### Films that contain oxygen: calculated ionisation energy, electron affinity, band gap and surface energy

The ionisation energy, electron affinity, band gap and surface energy of 12 films that contain oxygen were determined by PBEsol calculations in VASP 6.6.1 and are presented below.

```
crystal        crystal structure    film  ionisation energy (eV)  electron affinity (eV)  band gap (eV)  surface energy (J/m²)
HfTiO4(001)              P-42_1m  12.3 Å                     5.4                    2.74            2.6                  1.893
Al2Si2O7(001)               C2/c   8.8 Å                     7.0                    2.21            4.7                  1.494
HfO2(100)               P4_2/nmc  16.0 Å                     5.5                    1.87            3.7                  1.419
SiO2(100)                 rutile  14.7 Å                     8.6                    3.90            4.7                  1.332
TiO2(001)                   Pbcn   7.3 Å                     6.7                    4.51            2.2                  1.327
MgZn3O4(100)                Imm2   8.6 Å                     5.4                    4.15            1.2                  1.193
LuOF(0001)                  R-3m  12.4 Å                     6.5                    2.09            4.4                  1.151
Lu2Si2O7(110)               C2/m  15.8 Å                     6.7                    2.50            4.2                  1.123
HfGeO4(010)                 Cmmm   6.6 Å                     7.5                    5.45            2.1                  1.006
Ba2ZrO4(100)              I4/mmm  10.4 Å                     3.8                    1.11            2.7                  0.909
Sn3PbO8(010)                Cmmm   6.8 Å                     7.7                    7.00            0.7                  0.870
SnO2(0001)                P3_121  12.5 Å                     7.3                    5.79            1.5                  0.351
```

A larger electron affinity is, for the most part, accompanied by a smaller band gap. One departure from the trend concerns SiO2(100) and Ba2ZrO4(100): the electron affinity of SiO2(100) is larger (3.90 eV versus 1.11 eV), yet its band gap (4.7 eV) is larger than that of Ba2ZrO4(100) (2.7 eV). Crystals that contain silicon, 3 in number, show a mean band gap of 4.5 eV, whereas the others show a mean of 2.3 eV.